## Calculated density, volume per atom and band gap for crystals that contain oxygen

I ran revPBE+D3(BJ) calculations in GPAW for 7 crystals that contain oxygen. The table gives their density, volume per atom and band gap. The mean atomic mass was not calculated. It is read off from the formula of each crystal.

```json
[
  {"crystal": "GeO2", "structure": "fluorite", "mean atomic mass (u)": 35, "density (g/cm³)": 6.318, "volume per atom (Å³)": 9.167, "band gap (eV)": 0.000},
  {"crystal": "ZnO", "structure": "zinc blende", "mean atomic mass (u)": 41, "density (g/cm³)": 5.584, "volume per atom (Å³)": 12.100, "band gap (eV)": 0.712},
  {"crystal": "ZnO", "structure": "rock salt", "mean atomic mass (u)": 41, "density (g/cm³)": 6.856, "volume per atom (Å³)": 9.855, "band gap (eV)": 0.924},
  {"crystal": "GeO2", "structure": "rutile", "mean atomic mass (u)": 35, "density (g/cm³)": 6.028, "volume per atom (Å³)": 9.608, "band gap (eV)": 1.355},
  {"crystal": "MgZnO2", "structure": "P4/mmm", "mean atomic mass (u)": 30, "density (g/cm³)": 5.275, "volume per atom (Å³)": 9.576, "band gap (eV)": 1.685},
  {"crystal": "GeO2", "structure": "I4_1/amd", "mean atomic mass (u)": 35, "density (g/cm³)": 5.417, "volume per atom (Å³)": 10.691, "band gap (eV)": 2.187},
  {"crystal": "MgO", "structure": "rock salt", "mean atomic mass (u)": 20, "density (g/cm³)": 3.619, "volume per atom (Å³)": 9.248, "band gap (eV)": 4.958}
]
```

Crystals with a larger volume per atom mostly have a higher mean atomic mass as well. It is a tendency, not a strict rule. MgZnO2 and GeO2 (fluorite) go against this. MgZnO2 has the larger volume per atom, 9.576 Å³ against 9.167 Å³. Yet its mean atomic mass is lower, 30 u against 35 u. Similar volume per atom doesn't mean similar mean atomic mass here. GeO2 (fluorite) and MgO have 9.167 Å³ and 9.248 Å³ for the first, and 35 u and 20 u for the second.